The table lists the band gaps of 12 crystals of two elements, calculated with TPSSh in VASP. All calculations start from geometries previously relaxed with r2SCAN. The mean atomic mass column follows from the formulas and is not an outcome of the calculations.

```
crystal	mean atomic mass (u)	band gap (eV)
AlN (wurtzite)	20.49	5.07
CaO (rock salt)	28.04	4.70
GeO2 (rutile)	34.88	3.03
GeO2 (Pbcn)	34.88	3.32
YN (rock salt)	51.46	0.79
MgSe (zinc blende)	51.64	3.54
SnS2 (Fd-3m)	60.94	1.96
ZnSe (P4_2/mnm)	72.18	2.36
ZnSe (zinc blende)	72.18	2.18
MgTe (zinc blende)	75.95	3.30
GaSb (wurtzite)	95.74	0.66
GaSb (zinc blende)	95.74	0.69
```

In terms of band gap, AlN (5.07 eV) and GaSb (wurtzite) (0.66 eV) mark the two ends of the range. A higher mean atomic mass is, for the most part, accompanied by a smaller band gap. The tendency does not hold for MgTe and YN. Although MgTe has a higher mean atomic mass (75.95 u, against 51.46 u for YN), its band gap of 3.30 eV is larger than the 0.79 eV of YN. For the 3 crystals that contain oxygen, the band gap averages 3.68 eV. The remaining crystals average 2.28 eV. With mean atomic mass values of 51.46 u and 51.64 u, YN and MgSe are close in this respect. Their band gap, however, is 0.79 eV and 3.54 eV respectively.